## Crystals of space group I-4 and their band gaps

We have now calculated the band gaps for 15 crystals of space group I-4, using LDA in GPAW 26.7.0, and the results are collected in the table. The crystal structures were relaxed beforehand with r2SCAN. The mean atomic mass is given by the formula of each crystal and is not an output of the calculations.

| crystal | mean atomic mass (u) | band gap (eV) |
|---|---|---|
| Si9C | 26 | 0.674 |
| Si9Ge | 33 | 0.468 |
| ZnBeGe2N4 | 34 | 2.539 |
| SnSiO4 | 35 | 3.207 |
| InPS4 | 46 | 2.191 |
| BeCu2GeSe4 | 66 | 0.232 |
| InAg2BSe4 | 82 | 0.328 |
| ZnCdSn2As4 | 89 | 0.000 |
| InTlCu2Se4 | 95 | 0.000 |
| GaInHgSe4 | 100 | 0.676 |
| Cu2HgGeTe4 | 114 | 0.000 |
| Cd5Te4Se | 115 | 0.352 |
| Ge5SnPb4 | 131 | 0.000 |
| Tl2CuAgTe4 | 136 | 0.000 |
| HfGe5Pb4 | 137 | 0.000 |

On the whole, the band gap goes down as the mean atomic mass goes up, although some crystals may not fit the trend. The trend does not hold for GaInHgSe4 compared with BeCu2GeSe4. With 100 u against 66 u, GaInHgSe4 has the higher mean atomic mass, but its band gap of 0.676 eV is larger than that of BeCu2GeSe4, which is 0.232 eV. The 3 crystals that contain silicon have a mean band gap of 1.450 eV, compared with 0.526 eV for the rest.